### Formation energy, volume per atom and maximum zone-centre phonon frequency without LO shift across a set of crystals of space group P-3m1 that contain tellurium

The values in this table were calculated, not taken from elsewhere: formation energy, volume per atom and maximum zone-centre phonon frequency without LO shift for 9 crystals of space group P-3m1 that contain tellurium, from rVV10 runs in the unnamed plane-wave code.

```
crystal      formation energy (eV/atom)  volume per atom (Å³)  max. phonon at Γ, no LO shift (cm⁻¹)
Mg2Bi2Te5                       -0.3786                  35.3                                275.60
TaWTe4                          -0.0973                  27.4                                221.91
Ca2Bi2Te5                       -0.5915                  36.3                                189.23
ZrSn3Te8                        -0.2662                  32.8                                176.06
Ga2Ge2Te5                       -0.1233                  28.6                                163.54
Ga2Sn2Te5                       -0.2045                  30.9                                149.88
In2GeBi2Te7                     -0.2020                  33.4                                141.27
Sr2Bi2Te5                       -0.6063                  38.2                                131.15
Ba2Bi2Te5                       -0.6256                  40.2                                103.46
```

Of all the crystals in the table, TaWTe4 came out with the highest formation energy, -0.0973 eV/atom, while Ba2Bi2Te5 came out with the lowest formation energy, -0.6256 eV/atom. Crystals with a higher formation energy mostly had a smaller volume per atom. This did not hold for In2GeBi2Te7 compared with ZrSn3Te8. With a higher formation energy of -0.2020 eV/atom against -0.2662 eV/atom, In2GeBi2Te7 still had a larger volume per atom, 33.4 Å³ against 32.8 Å³.